# Density of states near the Fermi level and change in volume per atom calculated for point defects in crystals that contain carbon

Calculated values of density of states near the Fermi level and change in volume per atom are given below for 7 point defects in crystals that contain carbon. All were obtained with PBEsol using Quantum ESPRESSO 7.5.

| crystal | crystal structure | defect | DOS within 0.4 eV of the Fermi level (states/eV per atom) | change in volume (%) |
|---|---|---|---|---|
| TiNbAlC | P-3m1 | 12.5% Hf | 0.347 | 1.17 |
| Zr6CN5 | C2/m | 20% As | 0.299 | 11.11 |
| Hf3Ta2NbC6 | Pmm2 | 16.7% N | 0.286 | −0.85 |
| Hf2CN | P2/m | H-doped, cell of 24 atoms | 0.225 | 0.01 |
| Ti3NbC4 | Pmmm | 25% B | 0.192 | 2.64 |
| TaVC2 | R-3m | 14.3% W | 0.405 | 1.13 |
| Ti4CN3 | Pm-3m | O-doped, cell of 32 atoms | 0.387 | −0.04 |

The density of states near the Fermi level ranges from 0.192 states/eV per atom for Ti3NbC4 with 25% B to 0.405 states/eV per atom for TaVC2 with 14.3% W. No clear relation between the change in volume per atom and the density of states near the Fermi level is apparent in this table.